# Computed mean nearest-neighbour distance and density of states near the Fermi level across crystals of space group P-62m

Set: 6 crystals of space group P-62m. Quantities: mean nearest-neighbour distance and density of states near the Fermi level. Source: PBEsol calculations in GPAW.

```
crystal,mean nearest-neighbour distance (Å),DOS within 0.2 eV of the Fermi level (states/eV per atom)
ZrO,2.1671,0.053
Ta2NbN3,2.0787,0.127
Pt2Ge,2.4914,0.224
Ti3P2S3,2.4175,0.321
MnRuAs,2.4902,0.525
NbMnPb,2.7133,0.804
```

A higher density of states near the Fermi level usually goes with a larger mean nearest-neighbour distance in this table. The trend fails for Ta2NbN3 against ZrO. Density of states near the Fermi level: 0.127 states/eV per atom and 0.053 states/eV per atom. Mean nearest-neighbour distance: 2.0787 Å and 2.1671 Å. The mean nearest-neighbour distance of Ta2NbN3 is smaller despite the higher density of states near the Fermi level. Of all entries, NbMnPb shows the largest mean nearest-neighbour distance, 2.7133 Å. At the other end is Ta2NbN3, with 2.0787 Å.